The table lists substitution energy, maximum gap near the Fermi level and change in volume per atom for 10 point defects in crystals that contain copper. All values were calculated with r2SCAN+D3(BJ) in the unnamed plane-wave code.

| crystal | crystal structure | defect | substitution energy (eV) | max. gap near the Fermi level (eV) | change in volume (%) |
|---|---|---|---|---|---|
| CdCu2SiS4 | Pmn2_1 | Cl-doped, cell of 32 atoms | 1.979 | 1.241 | 2.9 |
| Cu3PSe4 | I-42m | Sn-doped, cell of 40 atoms | -0.996 | 0.219 | 1.8 |
| Cu2ZnSnSe4 | I-42m | Zr-doped, cell of 40 atoms | -2.326 | 0.303 | -0.2 |
| CuSbS2 | Pnma | Pd-doped, cell of 32 atoms | 0.957 | 0.747 | 0.8 |
| ZnCu2SiS4 | Pmn2_1 | Cd-doped, cell of 32 atoms | 0.388 | 1.778 | 1.6 |
| GaInCuAgSe4 | I-4 | Zn-doped, cell of 32 atoms | 0.404 | 0.534 | -1.7 |
| Cu2GeSe2S | Cmc2_1 | N-doped, cell of 36 atoms | 1.384 | 0.415 | -3.0 |
| YCuO2 | R-3m | Hf-doped, cell of 28 atoms | 2.034 | 2.735 | -1.9 |
| AlCuSe2 | I-42d | Sn-doped, cell of 32 atoms | 3.369 | 0.535 | 1.6 |
| CuCSN | R3m | Se-doped, cell of 32 atoms | 0.686 | 2.282 | 1.8 |

The largest change in volume per atom belongs to Cl-doped CdCu2SiS4 (2.9 %). The smallest change in volume per atom belongs to N-doped Cu2GeSe2S (-3.0 %). In this table, change in volume per atom and maximum gap near the Fermi level show no clear relation.